On the maximum gap near the Fermi level and maximum atomic spin moment of point defects in crystals that contain potassium

The maximum gap near the Fermi level and maximum atomic spin moment of 13 point defects in crystals that contain potassium were calculated with PBE by means of CP2K. The values are reported in the table below. The crystal structures had been relaxed beforehand with r2SCAN.

| crystal | crystal structure | defect | max. gap near the Fermi level (eV) | max. spin moment of an atom (μB) |
|---|---|---|---|---|
| K2MnS2 | Ibam | 12.5% As | 0.661 | 4.633 |
| K3TaNb2O9 | Cm | 11.1% N | 0.737 | 0.865 |
| KAuS | Cmcm | N-doped, cell of 24 atoms | 1.182 | 0.717 |
| KNaSe | half-Heusler | P-doped, cell of 24 atoms | 1.198 | 0.877 |
| KSn2Cl5 | I4/mcm | 12.5% In | 1.471 | 0.625 |
| KNbO3 | R3m | Ti-doped, cell of 35 atoms | 2.067 | 0.098 |
| KTaO3 | cubic perovskite | Ta vacancy, cell of 34 atoms | 2.256 | 0.667 |
| CsRbKCrF6 | F-43m | Cs-on-Rb antisite, cell of 40 atoms | 2.674 | 3.006 |
| KNa4Cl5 | R-3m | Cd-doped, cell of 30 atoms | 3.084 | 0.795 |
| KNaCl2 | P4/mmm | Se-doped, cell of 32 atoms | 3.174 | 0.926 |
| K2MoO4 | spinel | 12.5% V | 4.050 | 0.283 |
| KClO3 | P2_1/m | Se-doped, cell of 40 atoms | 4.416 | 0.251 |
| K2NaAlF6 | Fm-3m | Zn-doped, cell of 40 atoms | 4.936 | 1.086 |

The maximum gap near the Fermi level and the maximum atomic spin moment do not appear to be related in any clear way for the crystals listed here.